# The formation energy and effective hole mass of crystals that contain magnesium

Below are calculated formation energy and effective hole mass for 12 crystals that contain magnesium. The calculations used PBEsol and ran in GPAW. Unlike the other values, the mean atomic mass is fixed by the formula alone.

| crystal | structure | formation energy (eV/atom) | hole mass (mₑ) | mean atomic mass (u) |
|---|---|---|---|---|
| MgCd4Hg3Se4S4 | P3m1 | −0.5419 | 0.13 | 95 |
| MgZn5Te3Se3 | P3m1 | −0.5927 | 0.24 | 81 |
| MgCdGe2P4 | I-4 | −0.2029 | 0.25 | 51 |
| SrMgSe2 | P4/mmm | −1.5161 | 0.31 | 67 |
| Mg4TeSeS2 | Cmmm | −1.1863 | 0.34 | 46 |
| SrMgSe2 | R-3m | −1.6197 | 0.35 | 67 |
| MgZn2CdS4 | I-42m | −0.9165 | 0.43 | 49 |
| Mg5CdTe5Se | Cm | −0.7948 | 0.46 | 79 |
| Mg3Pb3Se2S4 | Cm | −0.9148 | 0.54 | 82 |
| MgZn4CdO6 | P3m1 | −1.5635 | 0.56 | 41 |
| MgZn5O6 | P31m | −1.6642 | 0.58 | 37 |
| SrMgO4 | I422 | −1.5402 | 1.41 | 29 |

At the top for effective hole mass stands SrMgO4, with 1.41 mₑ. At the bottom stands MgCd4Hg3Se4S4, with 0.13 mₑ. The effective hole mass and the formation energy tend to move in opposite directions. Where the effective hole mass is larger, the formation energy is usually lower. The tendency does not hold for Mg5CdTe5Se and SrMgSe2 (P4/mmm). With 0.46 mₑ against 0.31 mₑ, Mg5CdTe5Se has the larger effective hole mass, but with −0.7948 eV/atom against −1.5161 eV/atom, its formation energy is higher. The same happens with Mg3Pb3Se2S4 and SrMgSe2 (R-3m). Of the two, Mg3Pb3Se2S4 has the larger effective hole mass (0.54 mₑ against 0.35 mₑ). Its formation energy, though, is higher: −0.9148 eV/atom against −1.6197 eV/atom. Split the table in two. The 3 crystals that contain oxygen average 0.85 mₑ in effective hole mass, the rest 0.34 mₑ.